# Band gap and volume per atom for a set of crystals of space group Cmmm that contain oxygen

This table contains band gap and volume per atom of 12 crystals of space group Cmmm that contain oxygen. The values come from r2SCAN calculations run in VASP. The mean atomic mass follows directly from the composition and is not a calculation result.

| crystal | mean atomic mass (u) | band gap (eV) | volume per atom (Å³) |
|---|---|---|---|
| TaSeO | 92 | 0.0 | 16.5 |
| ZrTiO4 | 34 | 2.5 | 11.7 |
| TaWO4 | 71 | 0.0 | 11.4 |
| InAsO4 | 42 | 0.7 | 11.0 |
| Sr3HfTa2O9 | 63 | 0.0 | 13.4 |
| LiTi3O4 | 27 | 0.0 | 9.1 |
| ZrHf2GeO8 | 54 | 3.0 | 11.7 |
| Sr3Zr2HfO9 | 51 | 4.0 | 14.1 |
| Hf3TiO8 | 59 | 2.1 | 10.3 |
| TaTeO | 108 | 0.0 | 18.6 |
| TaSO | 76 | 0.0 | 15.4 |
| LiTa2AgO6 | 57 | 1.9 | 11.8 |

A higher mean atomic mass mostly goes with a larger volume per atom in this table. Compared with Sr3Zr2HfO9, TaWO4 has a higher mean atomic mass (71 u against 51 u) but a smaller volume per atom (11.4 Å³ against 14.1 Å³), contrary to the tendency. Going down the group in TaSO 15.4 Å³, TaSeO 16.5 Å³, TaTeO 18.6 Å³, the volume per atom becomes larger each time.